Calculated maximum gap near the Fermi level, defect formation energy and outward shift of the neighbours of hafnium vacancies

Please find below the maximum gap near the Fermi level, defect formation energy and outward shift of the neighbours of 7 hafnium vacancies, which I calculated with PBE in VASP 6.6.1.

```
crystal    crystal structure                                      defect  max. gap near the Fermi level (eV)  defect formation energy (eV)  mean outward shift of neighbours (Å)
HfC                   P6_3mc  Hf vacancy (site 2 of 2), cell of 31 atoms                                0.69                          7.49                                   0.3
HfSiC2                  P3m1  Hf vacancy (site 3 of 3), cell of 35 atoms                                0.53                          7.88                                   0.1
Hf2TiVO8                  Pm  Hf vacancy (site 2 of 2), cell of 23 atoms                                1.81                         12.61                                   0.3
ZrHf3O8                I-42m  Hf vacancy (site 1 of 2), cell of 23 atoms                                3.24                         13.79                                   0.6
ZrHf2TiO8              I-42m                Hf vacancy, cell of 23 atoms                                2.73                         14.64                                   0.4
HfTiO4               P-42_1m                Hf vacancy, cell of 23 atoms                                2.16                         15.89                                   0.2
HfSnO4                  Cmmm                Hf vacancy, cell of 23 atoms                                2.30                         16.88                                   0.2
```

There is a general tendency for the outward shift of the neighbours to be larger where the maximum gap near the Fermi level is larger. For the Hf vacancy in HfTiO4 and the Hf vacancy in HfC the tendency is reversed. The maximum gap near the Fermi level is 2.16 eV for the Hf vacancy in HfTiO4 and 0.69 eV for the Hf vacancy in HfC, while the outward shift of the neighbours is 0.2 Å and 0.3 Å, so that the outward shift of the neighbours of the Hf vacancy in HfTiO4 is smaller despite its larger maximum gap near the Fermi level. The largest outward shift of the neighbours belongs to the Hf vacancy in ZrHf3O8 (0.6 Å), and the smallest outward shift of the neighbours to the Hf vacancy in HfSiC2 (0.1 Å). For clarity, the defects carry no charge, and the energies assume that atoms are exchanged with the pure elements.